We calculated the effective electron mass and minimum direct gap of 13 crystals of four elements with TPSS, running the calculations in VASP 6.6.1. The table gathers the results. The structures used here were relaxed beforehand with r2SCAN, another method. The mean atomic mass was not calculated in the usual sense. You can get it from the formula alone.

| crystal | structure | electron mass (mₑ) | minimum direct gap (eV) | mean atomic mass (u) |
|---|---|---|---|---|
| HfSnPb2O6 | Pmm2 | 0.334 | 2.830 | 80.76 |
| Ba2HfPbO6 | P4/mmm | 0.195 | 0.993 | 75.63 |
| Mg6Te4SeS | P3 | 0.217 | 2.277 | 63.94 |
| MgAg2SnS4 | I-42m | 0.168 | 0.741 | 60.87 |
| ZrHfSn2O8 | P2 | 0.395 | 3.297 | 52.93 |
| KYSn2O6 | P4/mmm | 0.226 | 2.582 | 46.14 |
| Sc3Al3Ga2P8 | Cmm2 | 0.360 | 0.973 | 37.69 |
| KScZr2O6 | Amm2 | 1.545 | 3.877 | 36.25 |
| MgSiSb2O8 | Amm2 | 0.314 | 1.402 | 35.33 |
| ScGe3H3S6 | R3m | 0.701 | 1.400 | 35.25 |
| MgSiAs2O8 | Amm2 | 0.403 | 2.558 | 27.52 |
| Mg2SiGeO6 | Cc | 0.437 | 4.044 | 24.53 |
| MgSiP2O8 | Amm2 | 0.488 | 3.936 | 20.19 |

Of all the crystals listed, KScZr2O6 has the largest effective electron mass and MgAg2SnS4 the smallest effective electron mass, with 1.545 mₑ and 0.168 mₑ. A crystal with a higher mean atomic mass will, more often than not, have a smaller effective electron mass.

HfSnPb2O6 and MgAg2SnS4 run against this tendency. HfSnPb2O6 has the higher mean atomic mass of the two (80.76 u and 60.87 u), while its effective electron mass is larger (0.334 mₑ and 0.168 mₑ). The 3 crystals that contain scandium have a mean effective electron mass of 0.869 mₑ. For the others the mean is 0.318 mₑ. In MgSiP2O8 0.488 mₑ, MgSiAs2O8 0.403 mₑ, MgSiSb2O8 0.314 mₑ, a single element is replaced by the next one down its group each time, and the effective electron mass goes down with each replacement.